The Debye temperature, effective electron mass and effective hole mass of crystals that contain calcium compared

For this exercise we take 12 crystals that contain calcium and tabulate their Debye temperature, effective electron mass and effective hole mass, values that were calculated with PBEsol using VASP. Calculations of this kind do not show whether all of these crystals can actually be made, and some of them exist only on paper.

```
crystal      structure  elastic Debye temperature (K)  electron mass (mₑ)  hole mass (mₑ)
Ca3MgS4          Pm-3m                            480               0.247           0.443
Ca6Sb2AsN        Fm-3m                            336               0.217           0.155
CaIn2Te4           I-4                            111               0.273           0.968
CaZnC2O6           R-3                            514               1.023           2.176
BaCaLi2As2       P-3m1                            328               0.423           0.180
Ca2MgCd3Sb4         Cm                            223               0.164           0.155
Ca4ZnCdN4         Cmmm                            445               1.026           0.667
CaCS3             R-3c                            276               0.843           1.181
Ca2PI             R-3m                            279               0.432           0.639
SrCa2Se3         P-3m1                            307               0.371           0.382
CaY2Se4           P2/m                            277               0.386           0.511
SrCa2S3          P-3m1                            407               0.397           0.477
```

As a rule, though not without exceptions, a larger effective hole mass goes together with a larger effective electron mass in this table. A case that runs against it is CaIn2Te4, whose effective hole mass of 0.968 mₑ exceeds the 0.180 mₑ of BaCaLi2As2, while its effective electron mass of 0.273 mₑ is smaller than the value for BaCaLi2As2, 0.423 mₑ.